Elastic constant C11, elastic constant C13, formation energy and elastic constant C33 for crystals that contain aluminium

Here we collect 16 crystals that contain aluminium. For each one the table gives the elastic constant C11, elastic constant C13, formation energy and elastic constant C33, calculated with PET-OMat-S using UPET 0.3.1.

| crystal | structure | C11 (GPa) | C13 (GPa) | formation energy (eV/atom) | C33 (GPa) |
|---|---|---|---|---|---|
| Al3Co4Si | R3 | 279 | 115 | −0.491 | 304.5 |
| AlGa2PN2 | P3m1 | 199 | 60 | −0.398 | 281.5 |
| Al2NiCu | P-6m2 | 180 | 79 | −0.313 | 278.0 |
| Zr8Al4CN3 | P-3m1 | 232 | 73 | −1.022 | 219.9 |
| MnAl2ReSn2 | P-4m2 | 168 | 60 | −0.016 | 210.1 |
| ScAlN2 | P3m1 | 248 | 123 | −1.488 | 204.9 |
| Al2Co | I4/mmm | 139 | 113 | −0.408 | 172.0 |
| Al2GaP3 | P3m1 | 153 | 39 | −0.559 | 161.6 |
| Al3Ga3SbP5 | P3m1 | 123 | 34 | −0.403 | 153.7 |
| Al3Co | P-6m2 | 139 | 63 | −0.136 | 142.5 |
| Al6As5P | P3m1 | 131 | 34 | −0.500 | 140.7 |
| Al4Ga2SbAs5 | P3m1 | 110 | 30 | −0.351 | 127.7 |
| Al6AsN5 | P3m1 | 271 | 37 | −1.116 | 114.4 |
| Al2BiP | P3m1 | 88 | 31 | −0.134 | 106.4 |
| Y2AlAg5 | R-3m | 93 | 64 | −0.282 | 103.8 |
| Al3Ga2InSb6 | P3m1 | 77 | 21 | −0.124 | 92.7 |

If you compare pairs of crystals, the one with the higher elastic constant C33 mostly also has the higher elastic constant C13. An example that breaks the pattern: Al3Ga3SbP5 (elastic constant C33 153.7 GPa, elastic constant C13 34 GPa) and Y2AlAg5 (elastic constant C33 103.8 GPa, elastic constant C13 64 GPa). Although the elastic constant C33 of Al3Ga3SbP5 is higher, its elastic constant C13 is lower. Among these crystals, ScAlN2 has the highest elastic constant C13 (123 GPa) and Al3Ga2InSb6 the lowest (21 GPa).